## Computed maximum shift of a host atom, gap between filled and empty levels and outward shift of the neighbours for selected selenium vacancies

The values in the table were not taken from experiment but calculated with PBEsol in the unnamed plane-wave code: they gave the maximum shift of a host atom, gap between filled and empty levels and outward shift of the neighbours of 11 selenium vacancies.

```
crystal	crystal structure	defect	max. shift of a host atom (Å)	gap between filled and empty levels (eV)	mean outward shift of neighbours (Å)
Zn6Se5S	P3m1	Se vacancy (site 1 of 5), cell of 47 atoms	0.696	1.194	-0.275
ZnSe	R3m	Se vacancy (site 2 of 4), cell of 31 atoms	0.698	1.197	-0.261
Cd3HgTe2SeS	Cm	Se vacancy, cell of 31 atoms	1.977	0.657	-0.185
GeSnBi4Te4Se4	–	Se vacancy (site 1 of 4), sheet, cell of 27 atoms	0.248	0.163	-0.124
ZnCd5Hg2Se8	Cm	Se vacancy (site 1 of 8), cell of 31 atoms	1.252	0.811	-0.055
Mo5Te2Se8	–	Se vacancy (site 7 of 8), sheet, cell of 29 atoms	0.144	0.824	-0.007
Ga2Se3	I4_1md	Se vacancy (3-fold site), cell of 39 atoms	1.166	1.430	0.083
ZrTiSnSe6	–	Se vacancy (next to 2 Sn and 1 Ti), sheet, cell of 26 atoms	0.475	0.098	0.112
GaInAg2Se4	I-4	Se vacancy, cell of 31 atoms	0.877	0.639	0.139
ZrSeS	–	Se vacancy, sheet, cell of 35 atoms	0.405	0.000	0.401
CdCu2SnSe4	I-42m	Se vacancy, cell of 31 atoms	1.062	0.000	0.427
```

The largest outward shift of the neighbours in the table belonged to the Se vacancy in CdCu2SnSe4, at 0.427 Å, while the Se vacancy in Zn6Se5S had the smallest outward shift of the neighbours, at -0.275 Å. When the crystals were compared by gap between filled and empty levels and by outward shift of the neighbours, a larger gap between filled and empty levels was mostly matched by a smaller outward shift of the neighbours. For the Se vacancy in Ga2Se3 compared with the Se vacancy in Cd3HgTe2SeS, the tendency was reversed. The gap between filled and empty levels was 1.430 eV against 0.657 eV, while the outward shift of the neighbours was 0.083 Å against -0.185 Å, so the Se vacancy in Ga2Se3 had the larger gap between filled and empty levels and still the larger outward shift of the neighbours.